Below are the ionisation energy, electron affinity and band gap of 12 films with (100) faces that contain oxygen. All values were calculated with LDA using VASP. r2SCAN was used beforehand to relax the crystal structures.

| crystal | crystal structure | film | ionisation energy (eV) | electron affinity (eV) | band gap (eV) |
|---|---|---|---|---|---|
| CO2(100) | P4_12_12 | 8.1 Å | 8.639 | 3.95 | 4.69 |
| MgSb2O6(100) | P4_2/mnm | 7.1 Å | 8.487 | 6.66 | 1.83 |
| MgBi2O6(100) | P4_2/mnm | 9.7 Å | 8.037 | 7.47 | 0.57 |
| CaSO4(100) | Cmcm | 7.0 Å | 7.780 | 2.14 | 5.64 |
| ThSiO4(100) | I4_1/amd | 10.7 Å | 7.162 | 2.90 | 4.27 |
| ZrTiO4(100) | Pmma | 9.7 Å | 6.757 | 4.62 | 2.13 |
| Sr2TiSnO6(100) | I4/m | 11.2 Å | 6.590 | 3.92 | 2.67 |
| Sr2ZrTiO6(100) | I4/m | 11.2 Å | 6.429 | 3.51 | 2.92 |
| ThSeO(100) | P4/nmm | 4.0 Å | 6.261 | 3.58 | 2.68 |
| YOF(100) | P4/nmm | 9.5 Å | 5.221 | 1.53 | 3.69 |
| NbCrO4(100) | I-4m2 | 7.7 Å | 5.124 | 4.96 | 0.16 |
| ZnSn2O3(100) | C2/m | 13.3 Å | 4.897 | 3.29 | 1.61 |

The largest band gap in the table belongs to CaSO4(100) (5.64 eV), the smallest to NbCrO4(100) (0.16 eV). In most cases, the crystals whose electron affinity is larger have a smaller band gap. Against the tendency, CO2(100) has a larger electron affinity than ZnSn2O3(100) (3.95 eV against 3.29 eV) and still a band gap that is larger, 4.69 eV against 1.61 eV.